# Maximum shift of a host atom, outward shift of the neighbours and defect formation energy for a set of aluminium vacancies

The table lists the maximum shift of a host atom, outward shift of the neighbours and defect formation energy of 10 aluminium vacancies, calculated with PBEsol in Quantum ESPRESSO 7.5.

| crystal | crystal structure | defect | max. shift of a host atom (Å) | mean outward shift of neighbours (Å) | defect formation energy (eV) |
|---|---|---|---|---|---|
| Al2InN3 | P3m1 | Al vacancy (site 3 of 4), cell of 35 atoms | 0.432 | 0.4 | 8.43 |
| InAlN2 | P3m1 | Al vacancy, cell of 35 atoms | 0.396 | 0.4 | 8.68 |
| Al3InN4 | Cm | Al vacancy (site 2 of 3), cell of 31 atoms | 0.343 | 0.3 | 8.90 |
| Al2CS | Cm | Al vacancy (3-fold site), −1.6% biaxial strain in the (11-20) plane, cell of 31 atoms | 0.306 | 0.3 | 6.14 |
| Zr2AlC | P6_3/mmc | Al vacancy, cell of 31 atoms | 0.150 | 0.0 | 2.58 |
| Al3CoCu2 | P4/mmm | Al vacancy (next to 6 Al and 8 Cu), cell of 23 atoms | 0.142 | −0.1 | 1.00 |
| AlP | zinc blende | Al vacancy, cell of 31 atoms | 0.095 | −0.1 | 4.05 |
| AlFeCo2 | Heusler | Al vacancy, cell of 31 atoms | 0.069 | −0.1 | 3.56 |
| AlMo3 | Pm-3n | Al vacancy, cell of 31 atoms | 0.048 | 0.0 | 2.93 |
| Ti3Al | P6_3/mmc | Al vacancy, cell of 23 atoms | 0.023 | 0.0 | 3.91 |

At 0.432 Å, the maximum shift of a host atom of the Al vacancy in Al2InN3 is the largest in the set. That of the Al vacancy in Ti3Al, 0.023 Å, is the smallest. The outward shift of the neighbours and the maximum shift of a host atom generally rise together across the table.

The Al vacancy in AlMo3 and the Al vacancy in Al3CoCu2 run against this tendency: the Al vacancy in AlMo3 has the larger outward shift of the neighbours (0.0 Å against −0.1 Å), yet its maximum shift of a host atom is smaller (0.048 Å against 0.142 Å). The 3 crystals that contain indium have a mean maximum shift of a host atom of 0.390 Å, the others one of 0.119 Å. The defects considered are neutral. Their energies are given relative to the pure elements as the source and sink of atoms.